# Crystals of space group C2/m and their formation energy and net spin moment per atom

Using VASP at the PBE+U level, we obtain the formation energy and net spin moment per atom for 9 crystals of space group C2/m. The table below summarizes them. The calculations do not produce the mean atomic mass. We obtain it from the formula.

```
crystal      formation energy (eV/atom)  net moment per atom (μB)  mean atomic mass (u)
EuAl6Cu6                          -0.28                      0.00                  53.5
KLa2VO6                           -3.19                      0.00                  46.4
LiHf2FeF11                        -3.76                      0.27                  41.9
Zn3FeCo3O8                        -1.42                      0.14                  37.1
KCoMo2O8                          -1.94                      0.33                  34.8
Mn3Fe4AgO12                       -1.56                      0.11                  34.4
Li3Co3TeO8                        -1.72                      0.13                  30.2
Ti9MnO20                          -3.30                      0.10                  26.9
Na2ScCoF7                         -3.31                      0.00                  25.7
```

In this table the formation energy and the net spin moment per atom show no clear relation.